Calculations with PET-OMAD-S in UPET provided the Young's modulus, transverse speed of sound and formation energy of the 17 crystals that contain potassium in the table.

\begin{tabular}{lrrr}
\hline
crystal & Young's modulus (GPa) & transverse speed of sound (km/s) & formation energy (eV/atom) \\
\hline
KAu3Se2 (P-3m1) & 18 & 0.9 & -0.338 \\
Cs3KI4 (Pm-3m) & 11 & 1.0 & -1.631 \\
KNaHgTe2 (P-4m2) & 16 & 1.1 & -0.443 \\
CsK3I4 (Pm-3m) & 13 & 1.2 & -1.584 \\
K4PbTe3 (I4/mcm) & 20 & 1.3 & -0.771 \\
CsKMgTe2 (P-4m2) & 20 & 1.4 & -0.723 \\
RbKTe (half-Heusler) & 16 & 1.4 & -0.986 \\
CsKPdCl4 (Imma) & 18 & 1.5 & -1.424 \\
KNaAg4S3 (Cm) & 33 & 1.5 & -0.452 \\
KIn6Ag4 (P-6m2) & 52 & 1.6 & -0.099 \\
K5Ca2Bi3 (I4/mmm) & 24 & 1.6 & -0.552 \\
KMgBi (P4/nmm) & 31 & 1.7 & -0.503 \\
CsKSn2P2 (P3m1) & 39 & 1.9 & -0.360 \\
KGeSb (P6\_3mc) & 39 & 1.9 & -0.268 \\
KLi2Sb (Heusler) & 37 & 2.1 & -0.525 \\
K6ZnCdH10 (I-42m) & 29 & 2.3 & -0.224 \\
KBC7 (Amm2) & 162 & 5.9 & -0.099 \\
\hline
\end{tabular}

The Young's modulus tends to increase with the transverse speed of sound: crystals whose transverse speed of sound is higher mostly have a higher Young's modulus. Although the transverse speed of sound of K6ZnCdH10 (2.3 km/s) is higher than that of KIn6Ag4 (1.6 km/s), the Young's modulus of K6ZnCdH10 (29 GPa) is lower than that of KIn6Ag4 (52 GPa).

CsK3I4 and KAu3Se2 also depart from the trend. CsK3I4 has the higher transverse speed of sound (1.2 km/s against 0.9 km/s) but the lower Young's modulus (13 GPa against 18 GPa). The highest transverse speed of sound in the table is found for KBC7, with 5.9 km/s. The lowest transverse speed of sound is that of KAu3Se2, with 0.9 km/s.